Maximum shift of a host atom and defect formation energy for zirconium interstitials in crystals that contain oxygen

We calculated the maximum shift of a host atom and defect formation energy for 6 zirconium interstitials in crystals that contain oxygen with PET-OMat-S in UPET, and the results are listed below.

```
crystal  crystal structure                             defect  max. shift of a host atom (Å)  defect formation energy (eV)
Zr3HfO8               Pmm2  Zr interstitial, cell of 25 atoms                          0.272                           3.1
BaZrO3    cubic perovskite  Zr interstitial, cell of 41 atoms                          0.551                           6.7
ZrO2              P4_2/nmc  Zr interstitial, cell of 25 atoms                          0.189                           3.5
Zr4O                   R-3  Zr interstitial, cell of 31 atoms                          0.663                           2.8
Zr4H7O               P-43m  Zr interstitial, cell of 25 atoms                          0.990                           6.1
ZrHfO4               P-4m2  Zr interstitial, cell of 25 atoms                          0.194                           3.9
```

For this set of crystals, there is no clear link between the maximum shift of a host atom and the defect formation energy. Of all the crystals in the table, the Zr interstitial in Zr4H7O has the largest maximum shift of a host atom, 0.990 Å, and the Zr interstitial in ZrO2 has the smallest, 0.189 Å. The defects are neutral. Their energies assume that atoms are exchanged with the pure elements.